Elastic constant C11 and maximum zone-centre phonon frequency without LO shift across crystals of space group I-4m2

I ran SevenNet-0 calculations in SevenNet 0.13.0 for 19 crystals of space group I-4m2. The table gives their elastic constant C11 and maximum zone-centre phonon frequency without LO shift.

```
crystal       C11 (GPa)  max. phonon at Γ, no LO shift (cm⁻¹)
Cd3Se2S              70                                   239
ZrNiRuSi2           200                                   475
YTaSiGeO8           320                                   872
Al2CuPSe2           105                                   391
GaIn2As2P            87                                   299
HfNiRuSi2           202                                   499
Al2Ga3Sb2As3         80                                   314
ZrHfSiGeO8          356                                   938
LaMnCoSi2           176                                   368
AlGa2PN2            179                                   540
In5Sb3P2             56                                   267
VSbO4               282                                   652
ScAl2N3             316                                   720
LaGdAs2O8           182                                   819
TiNbAl2             152                                   316
Cd5S4O               87                                   320
GaIn4Sb3As2          56                                   208
ZrVNiSi2            171                                   477
Mg3Se2S              77                                   318
```

For maximum zone-centre phonon frequency without LO shift, ZrHfSiGeO8 is at the top with 938 cm⁻¹. GaIn4Sb3As2 is at the bottom with 208 cm⁻¹. Crystals with a higher elastic constant C11 mostly have a higher maximum zone-centre phonon frequency without LO shift as well. It is a tendency, not a strict rule. GaIn2As2P is one case that doesn't fit. Its elastic constant C11 of 87 GPa is higher than the 77 GPa of Mg3Se2S. Its maximum zone-centre phonon frequency without LO shift of 299 cm⁻¹ is lower than the 318 cm⁻¹ of Mg3Se2S. Averaged over the 5 crystals that contain oxygen, the maximum zone-centre phonon frequency without LO shift is 720 cm⁻¹. For the rest it is 388 cm⁻¹.